A table of crystals that contain lithium with their bulk modulus, elastic constant C44, elastic constant C11 and density

The table lists 18 crystals that contain lithium with their bulk modulus, elastic constant C44, elastic constant C11 and density. All values were calculated with MACE-MPA-0 in MACE.

```
crystal            structure  bulk modulus (GPa)  C44 (GPa)  C11 (GPa)  density (g/cm³)
Na3LiI4                P-43m               12.95       3.25       15.3              2.8
CaLi4Se2I2            P4/mmm               20.39      10.52       33.9              3.2
Li2Te           antifluorite               25.40      24.51       47.1              3.4
CaLi6Cl8               Fm-3m               30.18      22.40       46.9              2.1
Li6FeCl8               Fm-3m               32.08      21.22       49.6              2.3
LiMg2Ga              Heusler               32.40      36.58       39.0              2.8
Li4MgP2                 R-3m               36.19       4.56       76.0              1.4
LiIn4Cu                 I422               41.94       7.80       61.2              7.0
Li4ZnAg2Si               R3m               49.24      21.03      103.4              4.6
LiZr               CsCl type               49.27      44.66       68.2              4.3
Li4MgRh2Pb               R3m               54.36      16.07       98.1              6.0
Li2NbAsO6                 R3               74.38      13.48      196.4              4.3
CaLiNiP2               I-4m2               80.76      59.97      167.6              3.6
Li2O            antifluorite               84.15      45.93      191.2              2.0
Li6PbO5                 I4mm               84.26      32.09      139.5              4.4
Li2ScTaRh4              R-3m              141.75      49.44      226.2              9.2
LiCuIr2O6                 R3              175.37      81.22      287.8              8.9
LiNbO3      cubic perovskite              177.39      54.17      375.4              3.9
```

Here elastic constant C44 and bulk modulus mostly rise together. A higher elastic constant C44 usually comes with a higher bulk modulus. Compare LiMg2Ga and Li2NbAsO6. LiMg2Ga has the higher elastic constant C44, 36.58 GPa against 13.48 GPa. But its bulk modulus, 32.40 GPa, is lower than the 74.38 GPa of Li2NbAsO6. 5 crystals in the table contain oxygen. Their mean elastic constant C44 is 45.38 GPa. The rest average 24.77 GPa. The elastic constant C44 ranges from 3.25 GPa for Na3LiI4 to 81.22 GPa for LiCuIr2O6.